## Results for point defects in crystals that contain germanium: maximum gap near the Fermi level and change in volume per atom

For 12 point defects in crystals that contain germanium, the table gives the maximum gap near the Fermi level and change in volume per atom as calculated with r2SCAN in VASP.

```
crystal      crystal structure                      defect  max. gap near the Fermi level (eV)  change in volume (%)
Mg2Ge             antifluorite  Sb-doped, cell of 24 atoms                                 0.3                 2.524
Si4GeC5                   Imm2                     12.5% B                                 1.4                −3.224
Si3GeO8                   Immm  Ga-doped, cell of 36 atoms                                 4.6                 2.319
GeO2                      Pbcn  Te-doped, cell of 24 atoms                                 1.6                 6.599
Ge4Sn3Te6Se                 Cm  Ga-doped, cell of 42 atoms                                 0.4                −0.319
Si11Ge                    Pmm2   P-doped, cell of 24 atoms                                 0.5                −1.087
Si6GeC5                   P31m                    5.56% Bi                                 0.6                 4.057
Si13Ge                      Cm                     7.69% P                                 0.5                −1.797
MgGeAs2                  I-42d  Si-doped, cell of 32 atoms                                 1.3                −0.660
SiGe4                     C2/m                    16.7% As                                 0.5                 1.277
SiGe                  wurtzite  Sb-doped, cell of 36 atoms                                 0.6                 1.496
SiGeO4                      Cm                     16.7% B                                 4.5                −4.420
```

The maximum gap near the Fermi level does not follow the change in volume per atom in any recognisable way within this table. The largest change in volume per atom in the table belongs to Te-doped GeO2, the smallest change in volume per atom to SiGeO4 with 16.7% B.